Crystals of space group R3m that contain tellurium: elastic constant C44, elastic constant C33, Young's modulus and elastic constant C11

For 11 crystals of space group R3m that contain tellurium I calculated the elastic constant C44, elastic constant C33, Young's modulus and elastic constant C11 with MACE-MPA-0, using MACE. The results are in the table below.

```json
[
  {"crystal": "Hf4TeS7", "C44 (GPa)": 23.8, "C33 (GPa)": 82.19, "Young's modulus (GPa)": 58, "C11 (GPa)": 66.51},
  {"crystal": "Cd4SnTeS4", "C44 (GPa)": 25.4, "C33 (GPa)": 88.06, "Young's modulus (GPa)": 55, "C11 (GPa)": 80.99},
  {"crystal": "Zn4Te2SeS", "C44 (GPa)": 18.0, "C33 (GPa)": 95.12, "Young's modulus (GPa)": 54, "C11 (GPa)": 78.81},
  {"crystal": "ScTlTeSe", "C44 (GPa)": 20.7, "C33 (GPa)": 60.70, "Young's modulus (GPa)": 51, "C11 (GPa)": 63.01},
  {"crystal": "MgZnTe2", "C44 (GPa)": 13.3, "C33 (GPa)": 74.51, "Young's modulus (GPa)": 42, "C11 (GPa)": 65.31},
  {"crystal": "Mg4CdTeS4", "C44 (GPa)": 12.2, "C33 (GPa)": 79.68, "Young's modulus (GPa)": 40, "C11 (GPa)": 68.05},
  {"crystal": "Hg4Te2SeS", "C44 (GPa)": 12.5, "C33 (GPa)": 68.86, "Young's modulus (GPa)": 38, "C11 (GPa)": 62.24},
  {"crystal": "Cd4Te2SeS", "C44 (GPa)": 10.9, "C33 (GPa)": 66.47, "Young's modulus (GPa)": 35, "C11 (GPa)": 59.66},
  {"crystal": "AuSbTe2", "C44 (GPa)": 11.4, "C33 (GPa)": 25.78, "Young's modulus (GPa)": 32, "C11 (GPa)": 55.77},
  {"crystal": "LiGaTe2", "C44 (GPa)": 9.6, "C33 (GPa)": 49.33, "Young's modulus (GPa)": 27, "C11 (GPa)": 41.81},
  {"crystal": "LiInTe2", "C44 (GPa)": 8.8, "C33 (GPa)": 32.50, "Young's modulus (GPa)": 26, "C11 (GPa)": 43.60}
]
```

- Young's modulus ranges from 26 GPa for LiInTe2 up to 58 GPa for Hf4TeS7.
- I see a general tendency for a higher elastic constant C44 to go with a higher Young's modulus.
- One case against the trend: for Cd4SnTeS4 the elastic constant C44 is 25.4 GPa and the Young's modulus is 55 GPa, for Hf4TeS7 the elastic constant C44 is 23.8 GPa and the Young's modulus is 58 GPa. The higher elastic constant C44 here comes with the lower Young's modulus.
- Mean Young's modulus: 47 GPa for the 6 crystals that contain sulfur, 36 GPa for all others.